Table of defect formation energy and outward shift of the neighbours: point defects in crystals that contain phosphorus

Listed below are defect formation energy and outward shift of the neighbours of 10 point defects in crystals that contain phosphorus. All values were calculated with PBE using CP2K.

```
crystal      crystal structure                                                                         defect  defect formation energy (eV)  mean outward shift of neighbours (Å)
In3AsP2                   P3m1                                             P-on-As antisite, cell of 24 atoms                         -0.08                                 -0.06
RbTiPBr2                 P-6m2                                             Ti-on-P antisite, cell of 35 atoms                          2.73                                  0.15
Rb6AsP                   P-6m2                      Rb vacancy (next to 1 As, 3 P and 7 Rb), cell of 23 atoms                          0.46                                 -0.17
In4Sb3P                   Pmm2                                     Sb vacancy (site 1 of 2), cell of 31 atoms                          2.13                                 -0.17
Ga3InAsP3                 P3m1                                             P-on-As antisite, cell of 32 atoms                         -0.15                                 -0.06
Al2Ga3As3P2                R3m                              Ga-on-P antisite (next to 4 Al), cell of 30 atoms                          3.19                                  0.07
GaP                       R-3m  Ga-on-P antisite, +0.75% biaxial strain in the (0001) plane, cell of 28 atoms                          2.40                                  0.08
AlGaInP3                  P3m1                                            Ga-on-Al antisite, cell of 24 atoms                          0.44                                  0.01
Al3GaSb2P2               P-4m2                      P-on-Al antisite (next to 2 P and 2 Sb), cell of 32 atoms                          2.10                                  0.04
AlInAsP                     Pm                              In-on-As antisite (site 2 of 3), cell of 24 atoms                          2.69                                  0.15
```

Where the defect formation energy is higher, the outward shift of the neighbours is mostly larger too. The Sb vacancy in In4Sb3P and the Ga-on-Al antisite in AlGaInP3 go against this tendency. The defect formation energy of the Sb vacancy in In4Sb3P is 2.13 eV and that of the Ga-on-Al antisite in AlGaInP3 is 0.44 eV, but the outward shift of the neighbours of the Sb vacancy in In4Sb3P, -0.17 Å, is smaller than that of the Ga-on-Al antisite in AlGaInP3, 0.01 Å. For the Sb vacancy in In4Sb3P and the P-on-Al antisite in Al3GaSb2P2 the defect formation energies are nearly equal, 2.13 eV and 2.10 eV, while the outward shifts of the neighbours differ clearly, -0.17 Å and 0.04 Å. For the 4 crystals that contain aluminium, the outward shift of the neighbours averages 0.07 Å. The remaining crystals average -0.04 Å.